Crystals that contain hafnium: shear modulus, volume per atom and Debye temperature

This table covers 17 crystals that contain hafnium. It shows shear modulus, volume per atom and Debye temperature. Each value is a PBE result from Quantum ESPRESSO 7.5.

```
crystal                shear modulus (GPa)  volume per atom (Å³)  elastic Debye temperature (K)
ZrHf (R-3m)                             39                22.887                         233.71
HfSiC2 (P-4m2)                          43                13.314                         345.28
Hf2TiSi3C6 (P31m)                       69                12.803                         480.09
HfNiGe (half-Heusler)                   82                16.852                         366.12
HfNiSi (half-Heusler)                   86                16.217                         402.99
SrHf2PbO6 (P4/mmm)                      91                14.367                         442.14
HfO2 (P2_1/c)                           97                11.813                         456.82
BaSrHf2O6 (Fm-3m)                       99                14.616                         484.15
ZrHfTiGeO8 (Pmmm)                      103                11.603                         599.14
HfGeO4 (P-42_1m)                       109                11.293                         554.21
Li2HfN2 (P-3m1)                        119                10.032                         612.36
Zr2HfN3 (P-3m1)                        154                12.004                         587.40
HfTi2N3 (P-3m1)                        171                10.350                         679.74
ScHfN2 (P4/mmm)                        177                11.533                         643.66
HfTiCN (P4/mmm)                        190                11.084                         658.34
Hf4C3N (Pm-3m)                         192                12.368                         549.03
HfTi2B6 (R-3m)                         247                 9.080                         936.56
```

- Crystals with a higher Debye temperature mostly have a smaller volume per atom. The trend is not strict.
- One exception is HfNiSi compared with HfSiC2. The Debye temperature of HfNiSi is higher (402.99 K against 345.28 K). Its volume per atom, 16.217 Å³, is still larger than the 13.314 Å³ of HfSiC2.
- Debye temperature spans from 233.71 K for ZrHf to 936.56 K for HfTi2B6. So HfTi2B6 has the highest Debye temperature and ZrHf the lowest Debye temperature.
- Of the crystals listed, 5 contain titanium. On average their Debye temperature is 670.77 K, against 473.16 K for the rest.